## Calculated band gaps of crystals that contain oxygen

Calculations with AM05 in Quantum ESPRESSO 7.5 have now been completed for 11 crystals that contain oxygen, and the table presents the resulting band gaps. Structural relaxation had been carried out in advance with PBEsol, and the resulting geometries were used as given. The mean atomic mass listed in the table is not a result of the calculations but follows directly from the chemical formula.

| crystal | structure | mean atomic mass (u) | band gap (eV) |
|---|---|---|---|
| BPO4 | P3_121 | 18 | 7.2 |
| Al2O3 | R-3c | 20 | 6.0 |
| La3ScO6 | P3m1 | 56 | 3.4 |
| GeO2 | P3_121 | 35 | 3.2 |
| GeO2 | P3_221 | 35 | 3.2 |
| BaCa2Ti3O9 | Cmmm | 34 | 1.8 |
| NaNbO2 | P6_3/mmc | 37 | 1.4 |
| SrNbO3 | cubic perovskite | 46 | 0.0 |
| YFeO3 | R-3c | 39 | 0.0 |
| ZrNbPb2O6 | P4/mmm | 69 | 0.0 |
| ReW2O9 | Cmmm | 58 | 0.0 |

A higher mean atomic mass is, for the most part, accompanied by a smaller band gap. La3ScO6 and BaCa2Ti3O9 form an exception: the higher mean atomic mass belongs to La3ScO6 (56 u, compared with 34 u), whereas its band gap (3.4 eV) is larger than that of BaCa2Ti3O9 (1.8 eV). As a rule, AM05 yields band gaps that are smaller than measured ones.